# Crystals that contain boron: densities

Below are 9 crystals that contain boron. The densities in the table come from rev-vdW-DF2 calculations run in VASP. The mean atomic mass is given by the composition, so it does not come out of the calculations.

```
crystal         mean atomic mass (u)  density (g/cm³)
BAs (Fmm2)                     42.87              3.8
Y2HfB6 (R-3m)                  46.80              6.9
Ga5BAs6 (P3m1)                 67.41              5.1
BSbN2 (Pmmn)                   40.15              5.7
BSbAs2 (P-3m1)                 70.60              6.0
InB2N3 (Amm2)                  29.74              4.6
AlB5P6 (Pm)                    22.24              2.8
AuBS2 (Pmc2_1)                 67.97              5.8
AuBBrN (P3m1)                  75.42              7.7
```

The extremes of the density are AuBBrN at 7.7 g/cm³ and AlB5P6 at 2.8 g/cm³. There is a tendency for the mean atomic mass to be higher where the density is higher.

The trend breaks for Y2HfB6 and AuBS2. Although Y2HfB6 has the higher density of the two (6.9 g/cm³ and 5.8 g/cm³), its mean atomic mass is lower, at 46.80 u against 67.97 u. The volume per atom explains why AuBS2 ends up less dense than Y2HfB6 despite its heavier atoms: 19.629 Å³ versus 11.207 Å³. With density equal to mean atomic mass over volume per atom, the larger volume decides the comparison. Compare BSbN2 and AuBS2: almost equal in density (5.7 g/cm³ vs. 5.8 g/cm³), yet the mean atomic mass differs clearly (40.15 u vs. 67.97 u).